**Formation energy and effective electron mass for a set of crystals that contain mercury**

This table holds 13 crystals that contain mercury. For each one it gives the formation energy and effective electron mass, as calculated with PBE in VASP 6.6.1.

```
crystal         structure  formation energy (eV/atom)  electron mass (mₑ)
Zn2Cd2HgSeS4           Cm                     -0.5739               0.093
Cd3HgS4                Cm                     -0.5047               0.081
Mg4HgO5              R-3m                     -2.1565               0.371
MgHgTeSe             Pmm2                     -0.5978               0.059
MgHgS2              P-4m2                     -0.7633               0.151
Zn4HgTe5             Imm2                     -0.3958               0.050
Zn2CdHgTe4             Cm                     -0.3670               0.035
Mg2ZnHgTe4            R3m                     -0.5773               0.074
MgHg3Ge2Se8            C2                     -0.3726               0.084
Mg2Zn3Cd2HgTe8         Cm                     -0.5141               0.079
Mn2HgO4              Fddd                     -1.2762               0.452
KScHg2F8               Cm                     -2.4286               0.840
Mg3HgGe2Se8            C2                     -0.6519               0.136
```

The table shows a trend. When the formation energy is higher, the effective electron mass is mostly smaller. MgHgTeSe and MgHg3Ge2Se8 are a counterexample. With -0.3726 eV/atom against -0.5978 eV/atom, MgHg3Ge2Se8 has the higher formation energy. But its effective electron mass is larger: 0.084 mₑ, against 0.059 mₑ for MgHgTeSe. Split the table in two. The 5 crystals that contain zinc have a mean formation energy of -0.4856 eV/atom. The remaining ones average -1.0939 eV/atom.